# A data brief on crystals that contain sodium: band gap, volume per atom and density of states near the Fermi level

For 14 crystals that contain sodium, the band gap, volume per atom and density of states near the Fermi level were calculated with PBEsol, using VASP, and are listed in the table.

```
crystal             band gap (eV)  volume per atom (Å³)  DOS within 0.2 eV of the Fermi level (states/eV per atom)
NaLiO4 (P2/m)               0.000                 10.78                                                      0.902
NaSr2TaS6 (Fm-3m)           0.000                 23.46                                                      0.780
NaLaSi4 (Pmmm)              0.000                 20.71                                                      0.526
NaSnS2 (R-3m)               0.000                 21.66                                                      0.517
NaPb (CsCl type)            0.000                 27.07                                                      0.422
NaCu4S3 (P4/mmm)            0.000                 15.76                                                      0.395
NaCu4S4 (P-3m1)             0.000                 16.37                                                      0.254
NaLaTiNbO6 (F-43m)          0.000                 12.08                                                      0.206
Na2NbCuO4 (P-6m2)           0.000                 13.23                                                      0.206
Na2AlIn (F-43m)             0.000                 22.38                                                      0.200
NaAlGe (P4/nmm)             0.000                 21.05                                                      0.145
NaS3N (R-3c)                0.000                 18.31                                                      0.101
Na2Mg2CS (Pmm2)             0.000                 20.55                                                      0.072
Na5Sr2Bi3 (I4/mmm)          0.000                 34.48                                                      0.026
```

In this table, the volume per atom and the density of states near the Fermi level show no clear relation to each other. The mean volume per atom is 12.03 Å³ among the 3 crystals that contain oxygen and 21.98 Å³ among those that do not.